The table lists the maximum shift of a host atom, defect formation energy and maximum gap near the Fermi level of 7 point defects in crystals that contain gallium, calculated with PBEsol in GPAW.

```
crystal   crystal structure                                                      defect  max. shift of a host atom (Å)  defect formation energy (eV)  max. gap near the Fermi level (eV)
AlGaS3                 C2/m  Al-on-S antisite (next to 1 Al and 3 Ga), cell of 30 atoms                           0.63                           2.9                               0.543
Ga8Se5S3                  –            S vacancy (site 1 of 3), sheet, cell of 31 atoms                           0.43                           2.9                               0.712
Ga4SnSe7                 Pc                  Se vacancy (site 6 of 7), cell of 23 atoms                           0.49                           2.1                               0.352
GaAlAs2                  Cm           Al-on-Ga antisite (site 2 of 4), cell of 32 atoms                           0.01                          -0.3                               1.120
Ga5SbAs4                 Cm           Sb-on-As antisite (site 2 of 4), cell of 30 atoms                           0.14                           0.4                               0.207
CsGaS2                 C2/c                                 S vacancy, cell of 31 atoms                           0.30                           2.3                               2.278
Ga2SeS                    –                         Se vacancy, sheet, cell of 31 atoms                           0.38                           2.7                               1.150
```

The extremes of maximum shift of a host atom are 0.63 Å for the Al-on-S antisite in AlGaS3 and 0.01 Å for the Al-on-Ga antisite in GaAlAs2. Sorting by defect formation energy shows a tendency: a higher defect formation energy is usually paired with a larger maximum shift of a host atom. One exception is the Se vacancy in Ga2SeS against the Se vacancy in Ga4SnSe7: the Se vacancy in Ga2SeS has the higher defect formation energy (2.7 eV against 2.1 eV), yet its maximum shift of a host atom is smaller (0.38 Å against 0.49 Å). The 4 crystals that contain sulfur have a mean maximum shift of a host atom of 0.43 Å. The others average 0.21 Å.

Conventions: neutral defects, atoms exchanged with the pure elements.